### A look at degree of spin polarisation near the Fermi level and net spin moment per atom in crystals of space group P3m1 that contain carbon

Here are 8 crystals of space group P3m1 that contain carbon with their degree of spin polarisation near the Fermi level and net spin moment per atom. Every value comes from a PBE calculation run in SIESTA 5.4.2. Before these calculations, the structures had been relaxed with PBEsol.

| crystal | degree of spin polarisation (%) | net moment per atom (μB) |
|---|---|---|
| VFeC | 17.7 | 0.375 |
| TiVCN | 17.2 | 0.171 |
| Ti2Ta3Sn2C3 | 29.4 | 0.086 |
| VGeSnC | 1.1 | 0.364 |
| VSi4C5 | 5.9 | 0.078 |
| Ti2Si3Sn2C3 | 10.1 | 0.058 |
| Ti2Sn2Pb3C3 | 26.5 | 0.260 |
| VGaGeC | 5.9 | 0.233 |

- In this set, the degree of spin polarisation near the Fermi level does not follow the net spin moment per atom in any obvious way.
- Of all the crystals here, VFeC has the largest net spin moment per atom (0.375 μB) and Ti2Si3Sn2C3 the smallest (0.058 μB).
- Split the table in two. The 4 crystals that contain titanium average 0.144 μB in net spin moment per atom, the others 0.263 μB.